## Volume per atom and longitudinal speed of sound of crystals of space group Imm2

We used the unnamed code with PBEsol to calculate the volume per atom and longitudinal speed of sound of 10 crystals of space group Imm2. The table shows the values. The mean atomic mass needs no calculation. It follows from the formula.

\begin{tabular}{lrrr}
\hline
crystal & volume per atom (Å³) & mean atomic mass (u) & longitudinal speed of sound (km/s) \\
\hline
Zr3Ge3N8 & 12.13 & 43.1 & 6.78 \\
Zn3TeSeS & 22.99 & 72.5 & 4.38 \\
YSc3InN5 & 12.08 & 40.9 & 8.08 \\
LiIn2BiSeS & 28.03 & 92.8 & 3.04 \\
In5Sb2P3 & 28.73 & 91.1 & 4.14 \\
NaLi2C3 & 14.28 & 12.2 & 6.05 \\
ZnCdHgSe3 & 26.30 & 102.5 & 3.50 \\
TiVGe2 & 14.86 & 61.0 & 5.31 \\
Al5AsP4 & 20.91 & 33.4 & 7.35 \\
Na5LiC6 & 16.55 & 16.2 & 5.43 \\
\hline
\end{tabular}

- YSc3InN5 has the highest longitudinal speed of sound, at 8.08 km/s, and LiIn2BiSeS the lowest, at 3.04 km/s.
- There is a tendency for the longitudinal speed of sound to decrease as the volume per atom increases.
- Al5AsP4 and NaLi2C3 go against this tendency. The volume per atom of Al5AsP4 is larger (20.91 Å³ against 14.28 Å³), yet its longitudinal speed of sound is higher (7.35 km/s against 6.05 km/s).
- Averaged over the 3 crystals that contain selenium, the longitudinal speed of sound is 3.64 km/s. The other crystals average 6.16 km/s.

Calculations of this kind do not establish that all these crystals can be made. Some of them exist only on paper.